Mean nearest-neighbour distance and Young's modulus for a set of crystals that contain arsenic

For 11 crystals that contain arsenic, the mean nearest-neighbour distance and Young's modulus were calculated with PET-OMAD-S using UPET 0.3.1. The values are given below. The mean atomic mass in the table is not a result of the calculations but follows directly from the formula.

```
crystal             mean atomic mass (u)  mean nearest-neighbour distance (Å)  Young's modulus (GPa)
Mg3Sb2As2P2 (Cmm2)                  58.7                               2.6372                     26
InAs (Pa-3)                         94.9                               2.6252                     66
Ba2Mg4BiAs3 (Cm)                    80.6                               2.8384                     69
Ga4Sb2AsP (R3m)                     78.5                               2.4776                     77
K2Be2AsP (P-6m2)                    33.7                               2.5725                     82
AlGa2SbAs2 (Cm)                     73.0                               2.4836                     85
Al2GaSbAs2 (Cm)                     65.9                               2.4897                     86
CaLiAs (P-62m)                      40.6                               2.8056                     87
Al2GaInBAs5 (R3m)                   62.4                               2.3645                     91
AlGaAsN (P222_1)                    46.4                               2.0962                    134
Ag2AsPN4 (I-4)                      47.2                               1.8468                    150
```

A larger mean nearest-neighbour distance mostly goes together with a lower Young's modulus in this table. Exceptions exist, such as CaLiAs compared with Ga4Sb2AsP. The mean nearest-neighbour distance of CaLiAs (2.8056 Å) is larger than that of Ga4Sb2AsP (2.4776 Å), but its Young's modulus (87 GPa) is higher than 77 GPa. Likewise, for Ba2Mg4BiAs3 and Mg3Sb2As2P2 the mean nearest-neighbour distance is larger for Ba2Mg4BiAs3 (2.8384 Å against 2.6372 Å), while the Young's modulus of Ba2Mg4BiAs3 is higher (69 GPa against 26 GPa). A mean Young's modulus of 68 GPa is obtained for the 4 crystals that contain antimony, compared with 97 GPa for the others. The lowest Young's modulus is obtained for Mg3Sb2As2P2 (26 GPa) and the highest Young's modulus for Ag2AsPN4 (150 GPa).